**Sheets that contain tellurium compared by electron affinity and ionisation energy**

For 6 sheets that contain tellurium, the electron affinity and ionisation energy were computed with PBE+D2, using Quantum ESPRESSO. The results are given in the table. Before these calculations, the structures were relaxed with a different method, PBE+D3(BJ).

```
crystal,form,electron affinity (eV),ionisation energy (eV)
MoTeSe,4 layers,3.69,4.09
ZnPTe3,2 layers,4.41,4.76
GaGeTe,single layer,4.06,5.01
InTe,2 layers,4.11,5.07
Sc2Te2Se,single layer,4.95,5.08
Sc2Te3,single layer,4.76,5.15
```

The electron affinity ranges from 3.69 eV for MoTeSe to 4.95 eV for Sc2Te2Se. Crystals with a higher ionisation energy mostly have a larger electron affinity as well, though this is a tendency and not a strict rule. Compare GaGeTe with ZnPTe3. Although GaGeTe has the higher ionisation energy (5.01 eV versus 4.76 eV), its electron affinity of 4.06 eV is smaller than the 4.41 eV of ZnPTe3. InTe and Sc2Te2Se have nearly the same ionisation energy (5.07 eV and 5.08 eV) but clearly different electron affinities: 4.11 eV and 4.95 eV.